## Crystals that contain arsenic: calculated effective electron mass, effective hole mass and band gap

The effective electron mass, effective hole mass and band gap reported here for 9 crystals that contain arsenic are calculated values. I obtained them with LAK, as implemented in VASP, and list them in the table. The structures used here had been relaxed with r2SCAN in advance. The mean atomic mass column requires no calculation, as it is determined by the formula of each crystal.

```
crystal             electron mass (mₑ)  mean atomic mass (u)  hole mass (mₑ)  band gap (eV)
Cs3SbAsI9 (P3m1)                 0.272                   124             1.0          1.577
Ga3In3Sb5As (Cm)                 0.025                   103             0.1          0.344
In5SbAs3P (Cm)                   0.040                    95             0.1          0.429
Cs2RbAsBr6 (Fm-3m)               0.511                    91             1.1          3.232
In3As2P (Imm2)                   0.059                    88             0.2          0.851
GaInAs2 (Pmn2_1)                 0.051                    84             0.1          0.796
Sr3AlAs3 (Cmce)                  0.595                    74             0.6          1.464
Al3In2As3P2 (R3m)                0.380                    60             0.3          1.635
Al3Ga2As4P (Imm2)                0.236                    55             0.3          2.032
```

The 5 crystals that contain indium have a mean effective hole mass of 0.2 mₑ, compared with 0.8 mₑ for the remaining ones. The effective electron mass and the effective hole mass broadly go together in this table. A larger effective electron mass usually comes with a larger effective hole mass. This does not hold for Sr3AlAs3 and Cs3SbAsI9. Although Sr3AlAs3 has the larger effective electron mass (0.595 mₑ against 0.272 mₑ), its effective hole mass (0.6 mₑ) is smaller than that of Cs3SbAsI9 (1.0 mₑ).